## Crystals that contain cadmium and their band gap and formation energy

Below you'll find band gap and formation energy for 10 crystals that contain cadmium. These are calculated values. I used GPAW with PBE+D3(BJ). The band gaps here are from PBE+D3(BJ), which usually puts them below measured values. These calculations do not show whether all of these crystals can be made. Some exist only on paper.

<table>
<tr><th>crystal</th><th>structure</th><th>band gap (eV)</th><th>formation energy (eV/atom)</th></tr>
<tr><td>CdSiAs2</td><td>I-42d</td><td>0.636</td><td>-0.0743</td></tr>
<tr><td>SrCdSi</td><td>P-6m2</td><td>0.000</td><td>-0.3324</td></tr>
<tr><td>CdPtF6</td><td>R-3m</td><td>2.346</td><td>-1.5490</td></tr>
<tr><td>Zr2CdHgP3Cl3</td><td>Cm</td><td>0.497</td><td>-0.7332</td></tr>
<tr><td>ZnCdHgS3</td><td>P3m1</td><td>0.565</td><td>-0.5779</td></tr>
<tr><td>ZnCdCl4</td><td>P2/m</td><td>3.677</td><td>-1.1942</td></tr>
<tr><td>ZnCd2Br6</td><td>P-3m1</td><td>2.809</td><td>-1.0494</td></tr>
<tr><td>Cd3Pb5O8</td><td>Imm2</td><td>1.336</td><td>-0.9565</td></tr>
<tr><td>MgCdPI</td><td>P3m1</td><td>0.458</td><td>-0.4938</td></tr>
<tr><td>CdS</td><td>WC type</td><td>0.000</td><td>-0.4309</td></tr>
</table>

Crystals with a higher formation energy mostly have a smaller band gap. It's a tendency, not a rule. Compare CdSiAs2 with MgCdPI. CdSiAs2 has a higher formation energy (-0.0743 eV/atom against -0.4938 eV/atom). Its band gap, though, is larger: 0.636 eV against 0.458 eV. The 3 crystals that contain zinc have a mean band gap of 2.350 eV. The others average 0.753 eV.